The table lists the mean nearest-neighbour distance, formation energy and density of 16 crystals that contain germanium, calculated with SevenNet-l3i5 in SevenNet 0.13.0. Unlike the other columns, the mean atomic mass is fixed by the chemical formula.

```json
[
  {"crystal": "CoNiSiGe", "structure": "P2_1", "mean nearest-neighbour distance (Å)": 2.36, "formation energy (eV/atom)": -0.378, "density (g/cm³)": 7.61, "mean atomic mass (u)": 54.6},
  {"crystal": "PdIrGe", "structure": "P-62m", "mean nearest-neighbour distance (Å)": 2.53, "formation energy (eV/atom)": -0.319, "density (g/cm³)": 13.32, "mean atomic mass (u)": 123.8},
  {"crystal": "MgGeO3", "structure": "Cm", "mean nearest-neighbour distance (Å)": 1.85, "formation energy (eV/atom)": -1.931, "density (g/cm³)": 4.26, "mean atomic mass (u)": 29.0},
  {"crystal": "CdGeP2", "structure": "P-4m2", "mean nearest-neighbour distance (Å)": 2.42, "formation energy (eV/atom)": -0.068, "density (g/cm³)": 4.43, "mean atomic mass (u)": 61.7},
  {"crystal": "HfPtGe2", "structure": "Pmn2_1", "mean nearest-neighbour distance (Å)": 2.64, "formation energy (eV/atom)": -0.567, "density (g/cm³)": 11.83, "mean atomic mass (u)": 129.7},
  {"crystal": "MgGeO3", "structure": "R-3", "mean nearest-neighbour distance (Å)": 1.92, "formation energy (eV/atom)": -2.124, "density (g/cm³)": 4.77, "mean atomic mass (u)": 29.0},
  {"crystal": "MgZnGe2O4", "structure": "P3m1", "mean nearest-neighbour distance (Å)": 2.02, "formation energy (eV/atom)": -1.327, "density (g/cm³)": 4.26, "mean atomic mass (u)": 37.4},
  {"crystal": "MgGeO3", "structure": "C2/c", "mean nearest-neighbour distance (Å)": 1.82, "formation energy (eV/atom)": -2.145, "density (g/cm³)": 4.26, "mean atomic mass (u)": 29.0},
  {"crystal": "Si3GeO8", "structure": "P3m1", "mean nearest-neighbour distance (Å)": 1.62, "formation energy (eV/atom)": -2.456, "density (g/cm³)": 2.17, "mean atomic mass (u)": 23.7},
  {"crystal": "MnAlGe", "structure": "P4/nmm", "mean nearest-neighbour distance (Å)": 2.54, "formation energy (eV/atom)": -0.239, "density (g/cm³)": 5.73, "mean atomic mass (u)": 51.5},
  {"crystal": "ZnAg2Ge", "structure": "Heusler", "mean nearest-neighbour distance (Å)": 2.85, "formation energy (eV/atom)": 0.109, "density (g/cm³)": 8.27, "mean atomic mass (u)": 88.4},
  {"crystal": "TiSiGe", "structure": "C2/c", "mean nearest-neighbour distance (Å)": 2.58, "formation energy (eV/atom)": -0.502, "density (g/cm³)": 5.45, "mean atomic mass (u)": 49.5},
  {"crystal": "TaW3Si6Ge2", "structure": "C2/m", "mean nearest-neighbour distance (Å)": 2.65, "formation energy (eV/atom)": -0.271, "density (g/cm³)": 10.05, "mean atomic mass (u)": 87.2},
  {"crystal": "NiPtGe2", "structure": "Pmn2_1", "mean nearest-neighbour distance (Å)": 2.44, "formation energy (eV/atom)": -0.415, "density (g/cm³)": 10.87, "mean atomic mass (u)": 99.8},
  {"crystal": "HfGe3O8", "structure": "Immm", "mean nearest-neighbour distance (Å)": 1.93, "formation energy (eV/atom)": -2.027, "density (g/cm³)": 6.89, "mean atomic mass (u)": 43.7},
  {"crystal": "GeSnO4", "structure": "P2_12_12", "mean nearest-neighbour distance (Å)": 1.95, "formation energy (eV/atom)": -1.555, "density (g/cm³)": 6.45, "mean atomic mass (u)": 42.6}
]
```

- The density and the mean atomic mass tend to rise together.
- HfGe3O8 and CdGeP2 run against this tendency. HfGe3O8 has the higher density, 6.89 g/cm³ against 4.43 g/cm³, but its mean atomic mass, 43.7 u, is lower than the 61.7 u of CdGeP2.
- The lower density of CdGeP2 comes from the room its atoms occupy (23.129 Å³ per atom, against 10.532 Å³ for HfGe3O8). Its mean atomic mass is higher, but density is mean atomic mass divided by volume per atom, and here the volume ratio is the greater.
- Likewise, MgGeO3 (R-3) has a higher density than MgZnGe2O4 (4.77 g/cm³ vs. 4.26 g/cm³) and nevertheless a lower mean atomic mass (29.0 u vs. 37.4 u).
- Density equals mean atomic mass over volume per atom. For MgZnGe2O4 the mean atomic mass is larger than for MgGeO3 (R-3), but the volume per atom is also larger, 14.557 Å³ against 10.091 Å³, and by a greater factor. Hence MgZnGe2O4 is the less dense crystal.
- The density ranges from 2.17 g/cm³ for Si3GeO8 to 13.32 g/cm³ for PdIrGe.
- The 7 crystals that contain oxygen have a mean density of 4.72 g/cm³. The others have a mean of 8.62 g/cm³.